### Results for crystals of two elements: mean nearest-neighbour distance and product of resistivity and mean free path

Computed values of the mean nearest-neighbour distance and product of resistivity and mean free path are given for 6 crystals of two elements. We used r2SCAN within VASP.

<table>
<tr><th>crystal</th><th>mean nearest-neighbour distance (Å)</th><th>resistivity × mean free path (×10⁻¹⁶ Ω m²)</th></tr>
<tr><td>AuPt (P4/mmm)</td><td>2.8288</td><td>7.979</td></tr>
<tr><td>Nb2Mo (I4/mmm)</td><td>2.7768</td><td>6.313</td></tr>
<tr><td>ZrCl2 (fluorite)</td><td>2.7402</td><td>10.994</td></tr>
<tr><td>Pt2W (I4/mmm)</td><td>2.7389</td><td>34.683</td></tr>
<tr><td>TiGe (P6_3/mmc)</td><td>2.5189</td><td>53.493</td></tr>
<tr><td>Mo2N (rutile)</td><td>2.0178</td><td>11.594</td></tr>
</table>

The mean nearest-neighbour distance spans from 2.0178 Å for Mo2N to 2.8288 Å for AuPt. We observe an inverse trend between the product of resistivity and mean free path and the mean nearest-neighbour distance. Exceptions may occur. AuPt and Nb2Mo run against this trend. AuPt has the larger product of resistivity and mean free path (7.979 ×10⁻¹⁶ Ω m² against 6.313 ×10⁻¹⁶ Ω m²). Yet its mean nearest-neighbour distance is larger (2.8288 Å against 2.7768 Å).